This table lists the band gap and formation energy of 7 crystals that contain selenium, which I calculated with PBE in GPAW. Unlike the other columns, the mean atomic mass needs no calculation beyond the formula.

<table>
<tr><th>crystal</th><th>structure</th><th>mean atomic mass (u)</th><th>band gap (eV)</th><th>formation energy (eV/atom)</th></tr>
<tr><td>Mg2GeSe3</td><td>P-3m1</td><td>59.69</td><td>0.960</td><td>-0.878</td></tr>
<tr><td>K5AgSe3</td><td>P-62m</td><td>60.03</td><td>1.041</td><td>-0.860</td></tr>
<tr><td>SiSe2</td><td>P6_222</td><td>62.01</td><td>0.787</td><td>-0.196</td></tr>
<tr><td>RuSnSe4</td><td>Cmmm</td><td>89.28</td><td>0.000</td><td>-0.061</td></tr>
<tr><td>InTlCu2Se4</td><td>I-4</td><td>95.27</td><td>0.000</td><td>-0.344</td></tr>
<tr><td>In4TeSe2S</td><td>Cm</td><td>97.11</td><td>0.368</td><td>-0.393</td></tr>
<tr><td>SnPb5Se2S4</td><td>C2/m</td><td>120.07</td><td>0.240</td><td>-0.522</td></tr>
</table>

On the whole, a higher formation energy goes with a smaller band gap in this table. Compare SiSe2 with SnPb5Se2S4. With -0.196 eV/atom against -0.522 eV/atom, SiSe2 has a higher formation energy, yet its band gap of 0.787 eV is larger than the 0.240 eV of SnPb5Se2S4. Keep in mind that PBE band gaps tend to be smaller than the measured gaps. Whether each of these crystals can be made is not something these calculations can tell. A few exist only on paper.